None of the numbers below were measured. The density and volume per atom of these 10 crystals of space group P6_3/mmc that contain antimony were calculated with MACE-MPA-0 in MACE. Mean atomic masses need no calculations of this kind, since the formula fixes them.

\begin{tabular}{lrrr}
\hline
crystal & density (g/cm³) & volume per atom (Å³) & mean atomic mass (u) \\
\hline
Rb3Sb & 3.13 & 50.224 & 95 \\
Na3Sb & 2.70 & 29.318 & 48 \\
SrCuSb & 5.73 & 26.342 & 91 \\
CrSb & 5.50 & 26.234 & 87 \\
NiSb & 6.97 & 21.504 & 90 \\
Li3Sb & 3.02 & 19.631 & 36 \\
TiCuSb & 7.71 & 16.748 & 78 \\
Nb2SbC & 8.24 & 16.106 & 80 \\
HfNi2Sb & 10.91 & 15.890 & 104 \\
Ni3Sb & 9.56 & 12.938 & 74 \\
\hline
\end{tabular}

Of all the crystals here, HfNi2Sb has the highest density (10.91 g/cm³) and Na3Sb the lowest (2.70 g/cm³). The volume per atom generally moves against the density. Crystals with a higher density mostly show a smaller volume per atom, even if not all of them do. Compare SrCuSb with Li3Sb. SrCuSb has a higher density, 5.73 g/cm³ against 3.02 g/cm³, and still its volume per atom, at 26.342 Å³, is larger than that of Li3Sb, at 19.631 Å³. The larger volume per atom of SrCuSb would, on its own, make it lighter for its size than Li3Sb. What turns this around is the mean atomic mass, 91 u for SrCuSb and 36 u for Li3Sb. Density is that mass divided by the volume per atom, so SrCuSb ends up the denser of the two.